Here are mean nearest-neighbour distance and surface energy of 17 films that contain titanium. Every number comes from a SevenNet-l3i5 calculation in SevenNet.

| crystal | crystal structure | film | mean nearest-neighbour distance (Å) | surface energy (J/m²) |
|---|---|---|---|---|
| Hf3TiC4(11-20) | R-3m | 4.8 Å | 2.1923 | 3.3 |
| Zr2TiN3(10-10) | P-3m1 | 8.2 Å | 2.1146 | 2.2 |
| TiNbCu2(100) | P2/m | 14.4 Å | 2.6198 | 1.9 |
| Ti2MnCo(110) | P4/mmm | 8.3 Å | 2.5246 | 1.8 |
| TiNiO3(0001) | R-3 | 18.1 Å | 1.8948 | 1.7 |
| TiSiC2(11-20) | P3m1 | 6.5 Å | 1.8651 | 1.7 |
| TiAl2CoNi2(010) | Amm2 | 8.3 Å | 2.4562 | 1.6 |
| TiCo(110) | CsCl type | 10.5 Å | 2.5154 | 1.4 |
| TiS(11-20) | WC type | 11.4 Å | 2.4606 | 1.3 |
| Sc2TiSiO7(010) | Cm | 4.3 Å | 1.7824 | 1.3 |
| TiGa3(100) | I4/mmm | 5.6 Å | 2.7151 | 1.2 |
| TiZn3(111) | Cu3Au type | 13.4 Å | 2.7242 | 1.2 |
| Ti3Ag(111) | Cu3Au type | 4.7 Å | 2.6341 | 1.1 |
| TiO2(001) | I4_1/amd | 7.2 Å | 1.9528 | 1.0 |
| ZrTiO4(001) | P2/c | 5.1 Å | 1.9125 | 0.9 |
| TiVO4(100) | I-4m2 | 5.6 Å | 1.8594 | 0.6 |
| HfTiO4(100) | Pmn2_1 | 5.8 Å | 1.8522 | 0.3 |

There is no discernible trend of surface energy with mean nearest-neighbour distance among these entries. Mean surface energy: 1.0 J/m² for the 6 crystals that contain oxygen, 1.7 J/m² for the remaining ones. TiSiC2(11-20) and HfTiO4(100) have nearly the same mean nearest-neighbour distance (1.8651 Å and 1.8522 Å) but clearly different surface energy (1.7 J/m² and 0.3 J/m²).